Minimum optical phonon frequency, band gap, bulk modulus and Young's modulus of crystals of space group C2/m

For 16 crystals of space group C2/m, the minimum optical phonon frequency, band gap, bulk modulus and Young's modulus were calculated with PBEsol in the unnamed plane-wave code. The results are listed in the table below.

| crystal | min. optical phonon at Γ (cm⁻¹) | band gap (eV) | bulk modulus (GPa) | Young's modulus (GPa) |
|---|---|---|---|---|
| LiCu7O4 | 35 | 0.930 | 109.6 | 23.82 |
| BaW2S6 | 19 | 0.557 | 48.6 | 49.06 |
| Sr2Nb2O7 | 84 | 4.021 | 83.4 | 64.30 |
| GaInCu2O4 | 95 | 0.485 | 148.6 | 129.76 |
| ThHf2O6 | 98 | 5.000 | 144.3 | 161.27 |
| TiO2 | 120 | 2.808 | 194.8 | 173.45 |
| Ti6Al5Ga | 99 | 0.000 | 121.8 | 179.44 |
| SrCa4O5 | 130 | 3.443 | 109.1 | 180.43 |
| Mg3Zn2O5 | 125 | 2.728 | 168.2 | 242.93 |
| TaCo5 | 136 | 0.000 | 240.5 | 274.95 |
| Sc2GaIn2N5 | 112 | 1.444 | 196.8 | 293.31 |
| TiV3O8 | −244 | 0.000 | 242.3 | 294.89 |
| Sc3Al2InN6 | −145 | 0.775 | 211.8 | 363.99 |
| NbW4Mo | 153 | 0.000 | 293.5 | 368.40 |
| VW3Si6Ge2 | 99 | 0.000 | 210.1 | 389.20 |
| W3Mo5N8 | 83 | 0.000 | 393.2 | 613.64 |

In most of the table, where the bulk modulus is higher, the Young's modulus is higher as well. GaInCu2O4 and SrCa4O5 run against this tendency. Although the bulk modulus of GaInCu2O4 is higher, 148.6 GPa as against 109.1 GPa, its Young's modulus (129.76 GPa) is lower than that of SrCa4O5 (180.43 GPa). The Young's modulus ranges from 23.82 GPa for LiCu7O4 to 613.64 GPa for W3Mo5N8. Where a phonon frequency in the table is negative, it is to be read as imaginary, and the structure is then not stable in this form.